**Surface energy and ionisation energy of films that contain tellurium, calculated**

This memo covers 7 films that contain tellurium. For each, surface energy and ionisation energy were calculated with PBEsol, using VASP.

\begin{tabular}{lrrrr}
\hline
crystal & crystal structure & film & surface energy (J/m²) & ionisation energy (eV) \\
\hline
Na2CdSnTe4(100) & I-42m & 8.2 Å & 0.178 & 5.565 \\
ZnHg4Te4Se(11-20) & R3m & 6.7 Å & 0.205 & 5.036 \\
InTlTe2(101) & I4/mcm & 5.4 Å & 0.212 & 4.922 \\
Cd2HgTe2Se(11-20) & P3m1 & 6.7 Å & 0.259 & 5.231 \\
Li2Te(111) & antifluorite & 7.4 Å & 0.270 & 4.634 \\
CdPbTeS(11-20) & R3m & 8.4 Å & 0.279 & 4.829 \\
Y2TeO2(100) & I4/mmm & 7.8 Å & 1.159 & 2.928 \\
\hline
\end{tabular}

Y2TeO2(100) has the highest surface energy in the table, at 1.159 J/m². Na2CdSnTe4(100) has the lowest, at 0.178 J/m². In most cases, a higher surface energy goes with a lower ionisation energy. The trend fails for Cd2HgTe2Se(11-20) and ZnHg4Te4Se(11-20). Of the two, Cd2HgTe2Se(11-20) has the higher surface energy, at 0.259 J/m² against 0.205 J/m². Yet its ionisation energy of 5.231 eV is higher than the 5.036 eV of ZnHg4Te4Se(11-20).